Calculations with PBEsol, run in the unnamed code, supplied the density and Fermi velocity of the 8 crystals that contain molybdenum collected in the table below. Unlike the other columns, the mean atomic mass needs no calculation of this kind, since it comes straight from the formula.

| crystal | structure | density (g/cm³) | mean atomic mass (u) | mean Fermi velocity (×10⁵ m/s) |
|---|---|---|---|---|
| NbWMo | I4mm | 12.818 | 124.23 | 8.1 |
| WMoN2 | Pmm2 | 12.798 | 76.95 | 5.6 |
| NbRuMo2 | P4/mmm | 10.445 | 96.47 | 3.8 |
| NbMo3 | P2/m | 10.007 | 95.19 | 7.3 |
| MoN | WC type | 9.223 | 54.98 | 6.4 |
| Mo2SiGe | Heusler | 8.511 | 73.15 | 4.4 |
| MgNbMo2 | P2/m | 7.822 | 77.28 | 4.0 |
| CrMoN2 | Cm | 7.089 | 43.99 | 4.0 |

CrMoN2 has the lowest density in the table (7.089 g/cm³), and NbWMo the highest (12.818 g/cm³). In most cases, the crystals with the higher mean atomic mass are also the ones with the higher density. The trend does not always hold. NbMo3 has a higher mean atomic mass than WMoN2 (95.19 u against 76.95 u), yet its density is lower: 10.007 g/cm³ compared with 12.798 g/cm³. Although its atoms are heavier, NbMo3 is less dense than WMoN2. The reason is simply that they take up more room, with a volume per atom of 15.80 Å³ compared with 9.98 Å³.